## Computed values of work function, mean nearest-neighbour distance and surface energy for films that contain gold

The table below contains 13 films that contain gold, together with their work function, mean nearest-neighbour distance and surface energy as calculated in VASP with LDA.

```
crystal	crystal structure	film	work function (eV)	mean nearest-neighbour distance (Å)	surface energy (J/m²)
AgAuSn2(10-10)	P-3m1	14.9 Å	4.47	2.750	0.84
Ca2Au2Pb(100)	P4/mbm	11.7 Å	3.17	2.889	0.98
AuPd(11-20)	R-3m	9.8 Å	5.42	2.717	1.82
LiAuSn2(10-10)	P-3m1	3.7 Å	4.44	2.623	0.70
LaAuSb2(100)	P4/nmm	8.8 Å	3.94	2.866	0.95
CuAuSn2(010)	Pnnm	10.8 Å	4.64	2.620	0.85
TiAu4(110)	I4/m	13.6 Å	5.41	2.744	1.63
CoAuPb4(100)	I422	13.8 Å	3.98	2.689	0.45
Zr2Au(001)	I4/mmm	17.1 Å	4.20	2.916	2.45
AuSn2(111)	fluorite	3.8 Å	4.43	2.843	0.52
AgAuSeS(11-20)	R3m	4.0 Å	5.88	2.366	0.25
InCoCuAu(110)	F-43m	6.4 Å	4.98	2.582	1.44
Al3CoAu(11-20)	P3m1	6.1 Å	4.84	2.422	1.69
```

In most cases, the crystals with a larger mean nearest-neighbour distance are those with a smaller work function. One exception concerns AgAuSn2(10-10) and CoAuPb4(100). The mean nearest-neighbour distance is larger for AgAuSn2(10-10) (2.750 Å) than for CoAuPb4(100) (2.689 Å), while the work function of AgAuSn2(10-10), at 4.47 eV, is larger than that of CoAuPb4(100), at 3.98 eV. Among these crystals, the mean nearest-neighbour distance of Zr2Au(001) is the largest, at 2.916 Å. That of AgAuSeS(11-20) is the smallest, at 2.366 Å.